For 13 point defects in crystals that contain manganese we ran r2SCAN calculations in the unnamed plane-wave code. The table shows the resulting maximum atomic spin moment and density of states near the Fermi level.

```
crystal    crystal structure                                             defect  max. spin moment of an atom (μB)  DOS within 0.4 eV of the Fermi level (states/eV per atom)
MnZnNi6               P4/mmm                         Al-doped, cell of 32 atoms                              3.56                                                        0.7
MnPt3             Cu3Au type                         Ga-doped, cell of 32 atoms                              4.13                                                        0.7
Mn2Fe3Ni7               Fmmm                                           7.14% Ag                              3.61                                                        0.6
MnNi3             Cu3Au type                         Ti-doped, cell of 32 atoms                              3.66                                                        0.6
MnAl                  P4/mmm                         Ge-doped, cell of 32 atoms                              2.90                                                        0.5
MnRu2Sb              Heusler                         Fe-doped, cell of 32 atoms                              3.87                                                        0.5
MnAlGe                P4/nmm                                             25% Sn                              2.75                                                        0.4
MnCrSb2                 Pnnm                         Fe-doped, cell of 32 atoms                              3.89                                                        0.4
ScMnAsO               P4/nmm                       Mn vacancy, cell of 31 atoms                              3.80                                                        0.4
MnPt5P                P4/mmm                   N interstitial, cell of 29 atoms                              4.27                                                        0.4
LiMnPd2              Heusler                         Bi-doped, cell of 32 atoms                              4.15                                                        0.3
MnInCu4               P6_3mc  In-on-Cu antisite (site 2 of 2), cell of 36 atoms                              4.30                                                        0.3
MnGa4                  Im-3m                         Cu-doped, cell of 30 atoms                              1.88                                                        0.2
```

Sorting by maximum atomic spin moment does not bring any clear order into density of states near the Fermi level for this set. The largest maximum atomic spin moment in the table belongs to the In-on-Cu antisite in MnInCu4 (4.30 μB). The smallest maximum atomic spin moment belongs to Cu-doped MnGa4 (1.88 μB). The maximum atomic spin moment of Ga-doped MnPt3 (4.13 μB) is very close to that of Bi-doped LiMnPd2 (4.15 μB). Their density of states near the Fermi level, 0.7 states/eV per atom and 0.3 states/eV per atom, is clearly different.